### Computed values of density of states near the Fermi level and mean nearest-neighbour distance, films with (0001) faces that contain silver

Here you find 6 films with (0001) faces that contain silver, each with its density of states near the Fermi level and mean nearest-neighbour distance. These numbers come from r2SCAN calculations run in GPAW.

```
crystal         crystal structure                     film  DOS within 0.2 eV of the Fermi level (states/eV per atom)  mean nearest-neighbour distance (Å)
Li2AgAu2(0001)                  –  12 Å, Li at the surface                                                      0.350                               2.6637
Cu2AgAu2(0001)                  –  12 Å, Cu at the surface                                                      0.295                               2.7045
AgAu2Pd2(0001)                  –  12 Å, Pd at the surface                                                      0.523                               2.8434
Ag3Au2(0001)                    –  12 Å, Ag at the surface                                                      0.285                               2.8789
AgAu2(0001)             CdI2 type                    7.0 Å                                                      0.280                               2.9046
Ag(0001)                      hcp                    4.7 Å                                                      0.282                               2.9051
```

Looking at the mean nearest-neighbour distance column, the values range from 2.6637 Å for Li2AgAu2(0001) up to 2.9051 Å for Ag(0001). On the whole, a higher density of states near the Fermi level tends to come with a smaller mean nearest-neighbour distance. AgAu2Pd2(0001) and Li2AgAu2(0001) go against this tendency. With a density of states near the Fermi level of 0.523 states/eV per atom, AgAu2Pd2(0001) is above Li2AgAu2(0001) (0.350 states/eV per atom), while the mean nearest-neighbour distance of AgAu2Pd2(0001), 2.8434 Å, is larger than that of Li2AgAu2(0001), 2.6637 Å.